Survey of distance to the site's neighbours, substitution energy and change in volume per atom across antimony-doped crystals

Calculations with PBEsol in VASP 6.6.1 provided the distance to the site's neighbours, substitution energy and change in volume per atom of 8 antimony-doped crystals, which are presented in the following table.

```
crystal    crystal structure                      defect  mean distance to neighbours (Å)  substitution energy (eV)  change in volume (%)
GeFe2O4               spinel  Sb-doped, cell of 28 atoms                            2.059                     1.808                   3.8
ZrRuP                  P-62m  Sb-doped, cell of 27 atoms                            2.772                     2.267                   2.7
Si3GeSnC3               P3m1  Sb-doped, cell of 32 atoms                            2.700                     1.066                   0.4
LaRu2P2               I4/mmm  Sb-doped, cell of 25 atoms                            2.586                     1.637                   2.5
Nb2VCN2                P-6m2  Sb-doped, cell of 24 atoms                            2.278                     5.880                   4.1
In3AsP2                 Pmm2  Sb-doped, cell of 24 atoms                            2.756                     0.483                   1.9
Zn6TeSeS4               P3m1  Sb-doped, cell of 48 atoms                            2.532                     0.958                  -0.5
Cr2NiO4               spinel  Sb-doped, cell of 28 atoms                            2.105                     1.085                   5.1
```

The largest change in volume per atom in the table belongs to Sb-doped Cr2NiO4, with 5.1 %. At the other end of the range lies Sb-doped Zn6TeSeS4, with -0.5 %. On the whole, a larger change in volume per atom is accompanied by a higher substitution energy. Sb-doped Cr2NiO4 and Sb-doped ZrRuP go against this tendency. Sb-doped Cr2NiO4 has the larger change in volume per atom of the two (5.1 % against 2.7 %). Yet its substitution energy is lower: 1.085 eV against 2.267 eV. The defects are neutral, and their energies refer to atoms exchanged with the pure elements.